### Exercise: comparing minimum direct gaps across crystals of space group Fd-3m that contain oxygen

We start from a table of 8 crystals of space group Fd-3m that contain oxygen. The columns give the minimum direct gaps, which were obtained from HSE06@PBE calculations run in GPAW. The atomic positions and cell shapes were taken from a relaxation with PBE. Unlike the other columns, the mean atomic mass was not calculated with the method above but worked out from the formula.

| crystal | minimum direct gap (eV) | mean atomic mass (u) |
|---|---|---|
| Ta2Pb2O7 | 3.14 | 81 |
| AlTlO2 | 3.75 | 66 |
| Nb2Pb2O7 | 2.64 | 65 |
| Ta2Cd2O7 | 3.94 | 64 |
| Ca2Ta2O7 | 4.24 | 50 |
| KAlO2 | 4.51 | 25 |
| SiO2 | 7.15 | 20 |
| CO2 | 5.89 | 15 |

Now compare mean atomic mass with minimum direct gap. On the whole, the crystals with a higher mean atomic mass are the ones whose minimum direct gap is smaller. An exception appears with Ta2Pb2O7 and Nb2Pb2O7. Although Ta2Pb2O7 has the higher mean atomic mass (81 u against 65 u), its minimum direct gap of 3.14 eV is larger than the 2.64 eV of Nb2Pb2O7. Of all the crystals listed, SiO2 has the largest minimum direct gap, 7.15 eV, while Nb2Pb2O7 has the smallest, 2.64 eV.